### Crystals of four elements: mean nearest-neighbour distance and band gap

For 9 crystals of four elements, the mean nearest-neighbour distance and band gap were calculated with PBE+D3 using CP2K 2026.2, and the results are collected in the table below. The column for the mean atomic mass is derived from the formula of each crystal rather than from the calculations.

```
crystal            mean nearest-neighbour distance (Å)  mean atomic mass (u)  band gap (eV)
Sr2InTlHg4 (R-3m)                                3.272                 162.1            0.0
GaIn3SbAs3 (Pmm2)                                2.636                  95.1            0.0
CaCu2GeSe4 (I-4)                                 2.480                  69.5            0.2
AlGa3As3P (Pm)                                   2.429                  61.5            0.7
Ga6As3P2N (P31m)                                 2.242                  59.9            0.0
Ga2InBiO6 (R-3)                                  2.042                  55.9            1.7
Cu3AsP2Cl2 (Fmm2)                                2.291                  49.8            0.0
SiGe2SnO8 (Pmmm)                                 1.882                  35.0            1.0
MgCdC2O6 (R-3)                                   1.486                  25.7            3.5
```

Separating the 3 crystals that contain oxygen from the remainder gives mean values of the band gap of 2.1 eV and 0.1 eV, respectively. On the whole, the mean nearest-neighbour distance is smaller where the band gap is larger. CaCu2GeSe4 departs from this tendency: its band gap is larger than that of Ga6As3P2N (0.2 eV against 0.0 eV), yet its mean nearest-neighbour distance is larger (2.480 Å against 2.242 Å).

The band gaps reported here were obtained with PBE+D3, which usually underestimates them relative to measurement. Whether each of these crystals can actually be prepared is not determined by calculations of this type, and several exist only on paper.